In SevenNet 0.13.0, with SevenNet-l3i5+D3(BJ), the change in volume per atom and substitution energy were calculated for 17 indium-doped crystals, and the table reports the results.

```
crystal       crystal structure                      defect  change in volume (%)  substitution energy (eV)
CdPbI4                     R-3m  In-doped, cell of 24 atoms                  -1.4                       0.4
Sb2AsS2                    C2/m  In-doped, cell of 30 atoms                  -0.6                      -0.1
HgCdTe2                     R3m  In-doped, cell of 28 atoms                   0.1                      -0.3
CdCu2SiSe4                  I-4  In-doped, cell of 32 atoms                   0.2                       0.2
Cd3Hg3Te4Se2               P3m1  In-doped, cell of 36 atoms                   0.4                       0.2
ZrHfO4                    P-4m2  In-doped, cell of 24 atoms                   0.8                       7.6
GaAs                zinc blende  In-doped, cell of 54 atoms                   0.9                       0.4
GeSnO4                  P-42_1m  In-doped, cell of 24 atoms                   1.0                       2.0
Al2Ru                      Fddd  In-doped, cell of 48 atoms                   1.1                       1.6
HfSiO4                 I4_1/amd  In-doped, cell of 36 atoms                   1.1                       8.3
MgZnO2                       Cm  In-doped, cell of 36 atoms                   1.7                       0.6
MgZn3O4                   I-42m  In-doped, cell of 32 atoms                   2.1                       0.6
ZrHfGe2O8                 I-4m2  In-doped, cell of 36 atoms                   2.8                       3.8
La2MgGeO6                   R-3  In-doped, cell of 40 atoms                   3.6                       2.8
Si3Ge2SnN8                   C2  In-doped, cell of 28 atoms                   4.9                       4.5
Si3Ge3N8                     Pm  In-doped, cell of 28 atoms                   5.8                       5.3
Si5GeN8                      Pm  In-doped, cell of 28 atoms                   5.8                       6.3
```

Crystals with a higher substitution energy mostly have a larger change in volume per atom as well. An exception is In-doped ZrHfO4 against In-doped MgZn3O4: In-doped ZrHfO4 has the higher substitution energy of the two (7.6 eV against 0.6 eV), yet its change in volume per atom of 0.8 % is smaller than that of In-doped MgZn3O4 (2.1 %). A further case runs counter to this pattern. Of the two, In-doped HfSiO4 has the higher substitution energy (8.3 eV, against 2.8 eV for In-doped La2MgGeO6), and still its change in volume per atom is smaller, with 1.1 % compared with 3.6 %.